### Poisson's ratio, elastic constant C44 and transverse speed of sound computed for crystals of space group Fm-3m

For 6 crystals of space group Fm-3m, the table gives the Poisson's ratio, elastic constant C44 and transverse speed of sound as calculated in GPAW 26.7.0 at the PBE level.

```
crystal   Poisson's ratio  C44 (GPa)  transverse speed of sound (km/s)
Cs2MoCl6           0.3163        5.3                             1.099
K2WCl6             0.2943        7.5                             1.378
Cs2SnI6            0.2860        4.5                             0.891
Rb2TeBr6           0.2827        5.4                             1.101
Mg7Nb              0.2541       47.9                             3.382
K2NbSbO6           0.2144       97.8                             4.769
```

K2NbSbO6 has the highest elastic constant C44 in the table, 97.8 GPa, and Cs2SnI6 has the lowest elastic constant C44, 4.5 GPa. The order by transverse speed of sound and the order by elastic constant C44 agree for every crystal in the table.